In this example we computed the defect formation energy and maximum gap near the Fermi level of 14 point defects in crystals that contain germanium. Every calculation used PBE and was run in CP2K 2026.2.

| crystal | crystal structure | defect | defect formation energy (eV) | max. gap near the Fermi level (eV) |
|---|---|---|---|---|
| Si3GeO8 | Pmmm | O vacancy (site 3 of 4), cell of 35 atoms | 4.3 | 3.1 |
| Mg2TiGeO6 | R3 | Ge-on-Mg antisite (site 1 of 2), cell of 40 atoms | 4.5 | 1.7 |
| GeC | zinc blende | Li interstitial, cell of 55 atoms | 2.0 | 1.7 |
| Si2GeN4 | Pm | N vacancy (site 5 of 8), cell of 27 atoms | 5.2 | 1.2 |
| GeSn3O8 | C2/m | O vacancy (site 1 of 3), cell of 35 atoms | 3.1 | 1.1 |
| Si3Ge3N8 | Pm | N vacancy (site 5 of 8), cell of 27 atoms | 2.7 | 1.0 |
| Si7Ge | C2/m | Li interstitial, cell of 33 atoms | 0.5 | 0.8 |
| Ge2TeS | Cm | Te-on-S antisite, cell of 36 atoms | 0.4 | 0.5 |
| Si5Ge7 | Cm | Ge interstitial, cell of 37 atoms | 3.9 | 0.4 |
| GeBi2Te2Se2 | – | Bi vacancy (next to 3 Se and 3 Te), sheet, cell of 27 atoms | 1.5 | 0.4 |
| SiGe | zinc blende | Ge interstitial, cell of 55 atoms | 3.5 | 0.4 |
| Si2Ge | C2/m | H interstitial, cell of 37 atoms | 1.4 | 0.3 |
| SiGe2 | C2/m | Ge-on-Si antisite (next to 2 Ge and 2 Si), cell of 36 atoms | -0.1 | 0.2 |
| Si3Ge5 | P3m1 | Li interstitial, cell of 33 atoms | 0.3 | 0.2 |

The defect formation energy and the maximum gap near the Fermi level tended to move together. Crystals whose defect formation energy was higher mostly had a maximum gap near the Fermi level that was larger. The trend breaks for the Ge interstitial in Si5Ge7 and the Li interstitial in GeC. Although the defect formation energy of the Ge interstitial in Si5Ge7 is higher (3.9 eV, compared with 2.0 eV for the Li interstitial in GeC), the maximum gap near the Fermi level of the Ge interstitial in Si5Ge7 is smaller (0.4 eV, compared with 1.7 eV). It was also useful to average by group. For the 3 crystals that contain oxygen, the mean maximum gap near the Fermi level came to 2.0 eV, compared with 0.6 eV for the remaining crystals.